# Electron affinity and ionisation energy across single layers that contain chlorine

This brief covers 6 single layers that contain chlorine. For each, it gives electron affinity and ionisation energy. The values come from r2SCAN calculations run in GPAW. Structure relaxation used a different method: PBE.

```
crystal	electron affinity (eV)	ionisation energy (eV)
CrI2Cl	4.74	6.404
CuAuCl2O4	6.12	7.130
CuCl2	6.35	7.229
CrCl3	4.94	7.453
FeCl3	6.51	7.877
ScCl3	4.23	8.611
```

The highest ionisation energy belongs to ScCl3, at 8.611 eV. The lowest belongs to CrI2Cl, at 6.404 eV. The ionisation energy and the electron affinity show no clear relation in this table.